Listed below are the distance to the site's neighbours, substitution energy, density of states near the Fermi level and change in volume per atom of 6 point defects in crystals that contain hafnium, as calculated using PBEsol and the unnamed code.

| crystal | crystal structure | defect | mean distance to neighbours (Å) | substitution energy (eV) | DOS within 0.4 eV of the Fermi level (states/eV per atom) | change in volume (%) |
|---|---|---|---|---|---|---|
| Hf4TiC5 | R-3m | Mn-doped, cell of 30 atoms | 2.2089 | 3.6 | 0.190 | -1.90 |
| Hf5NbC6 | P-3m1 | Sn-doped, cell of 48 atoms | 2.3132 | 5.4 | 0.191 | 0.84 |
| Hf8CN4 | R-3m | S-doped, cell of 26 atoms | 2.3903 | 2.1 | 0.444 | 2.82 |
| ZrHfWMo3 | R3m | Re-doped, cell of 24 atoms | 2.6531 | -0.5 | 0.546 | -0.15 |
| HfTiGa2As2 | C2 | Zr-doped, cell of 36 atoms | 2.8693 | -0.5 | 0.332 | 1.05 |
| Hf2Ge | I4/mcm | Ti-doped, cell of 24 atoms | 3.1560 | 0.3 | 0.465 | -0.89 |

There is a tendency for the distance to the site's neighbours to increase along with the density of states near the Fermi level: crystals with a higher density of states near the Fermi level mostly have a larger distance to the site's neighbours. An exception is S-doped Hf8CN4: its density of states near the Fermi level (0.444 states/eV per atom) is higher than that of Zr-doped HfTiGa2As2 (0.332 states/eV per atom), yet its distance to the site's neighbours (2.3903 Å) is smaller than that of Zr-doped HfTiGa2As2 (2.8693 Å). Those 3 crystals that contain carbon show a mean density of states near the Fermi level of 0.275 states/eV per atom, whereas the others show 0.448 states/eV per atom.

The energies of the neutral defects studied here correspond to the exchange of atoms with the pure elements.